The table below lists the minimum direct gap and ionisation energy of 6 films with (100) faces, all calculated with vdW-DF-cx in SIESTA. We relaxed the structures with r2SCAN first and then ran the calculations on them.

| crystal | crystal structure | film | minimum direct gap (eV) | ionisation energy (eV) |
|---|---|---|---|---|
| BaH2(100) | Pnma | 13.3 Å | 3.2 | 4.5 |
| NaLuSeS(100) | I4_1md | 11.2 Å | 2.2 | 5.1 |
| Al5AsP4(100) | Imm2 | 7.8 Å | 1.4 | 5.5 |
| B3P2N(100) | Imm2 | 9.0 Å | 1.4 | 5.7 |
| ZnCd2SeS2(100) | I-4m2 | 8.1 Å | 1.7 | 5.8 |
| WO3(100) | P4/ncc | 13.1 Å | 1.1 | 8.3 |

On the whole, the ionisation energy and the minimum direct gap move in opposite directions: a higher ionisation energy tends to come with a smaller minimum direct gap. The trend breaks for ZnCd2SeS2(100) and Al5AsP4(100). ZnCd2SeS2(100) has an ionisation energy of 5.8 eV and Al5AsP4(100) one of 5.5 eV, yet the minimum direct gap is 1.7 eV for ZnCd2SeS2(100) and 1.4 eV for Al5AsP4(100), so larger for ZnCd2SeS2(100). Of all crystals in the table, WO3(100) has the highest ionisation energy (8.3 eV) and BaH2(100) the lowest ionisation energy (4.5 eV).